This table summarizes lattice parameter c and longitudinal speed of sound of 10 crystals of space group P2_1/m, as computed at the PBE level with the unnamed plane-wave code.

```
crystal       c (Å)  longitudinal speed of sound (km/s)
Ba2Cd2BiAsF2   9.82                               3.108
BeAlGaO4       7.73                               7.897
BeAl2O4        7.58                               9.260
Sb2Te2S       10.99                               2.018
NiPd2IrGe2     7.44                               4.408
Ni3PdSi4       7.85                               6.404
Y2O3           9.32                               5.916
HfTi2N3        7.54                               7.557
Y2Si2O7        7.41                               6.811
Sb2Te2Se      10.87                               2.185
```

Longitudinal speeds of sound range from 2.018 km/s for Sb2Te2S to 9.260 km/s for BeAl2O4. The data show a tendency for lattice parameter c to be smaller where longitudinal speed of sound is higher. This does not hold for BeAlGaO4 and NiPd2IrGe2: BeAlGaO4 has the higher longitudinal speed of sound (7.897 km/s against 4.408 km/s), but its lattice parameter c is larger (7.73 Å against 7.44 Å). A mean longitudinal speed of sound of 7.471 km/s is found for the 4 crystals that contain oxygen. The remaining crystals average 4.280 km/s.